This table gives calculated change in volume per atom and distance to the site's neighbours for 15 point defects in crystals that contain zinc. The calculations used r2SCAN and were run in the unnamed plane-wave code.

```
crystal	crystal structure	defect	change in volume (%)	mean distance to neighbours (Å)
Zn3CdTe4	Pm	8.33% Al	1.2	2.671
Mg2ZnCdO4	Cm	Ga-doped, cell of 32 atoms	-1.0	2.062
ZnAg2SnS4	I-42m	Se-doped, cell of 32 atoms	0.9	2.589
Zn3Be2Te3Se2	R3m	Sb-doped, cell of 30 atoms	-0.5	2.548
Cu2ZnSnS4	I-4	Ta-doped, cell of 40 atoms	2.0	2.316
ZnS	wurtzite	Ir-doped, cell of 36 atoms	0.3	2.362
MnZn4Se5	R3m	Al-doped, cell of 30 atoms	-1.0	2.415
Zn2Sn2Sb3As	C2	Bi-doped, cell of 32 atoms	0.6	2.822
ZnO	wurtzite	25% Te	10.2	2.667
ZnCdTe2	P3m1	25% In	1.9	2.925
ZnSb2O4	P4_2/mbc	B-doped, cell of 28 atoms	-6.0	1.984
CaZn3O4	R3m	6.25% F	1.9	2.182
InGaZnO4	R3m	N-doped, cell of 28 atoms	0.6	2.142
LaZn	CsCl type	Zr-doped, cell of 32 atoms	-2.2	2.958
ZnTe	zinc blende	B-doped, cell of 32 atoms	-1.7	2.415
```

The change in volume per atom does not follow the distance to the site's neighbours in any clear way.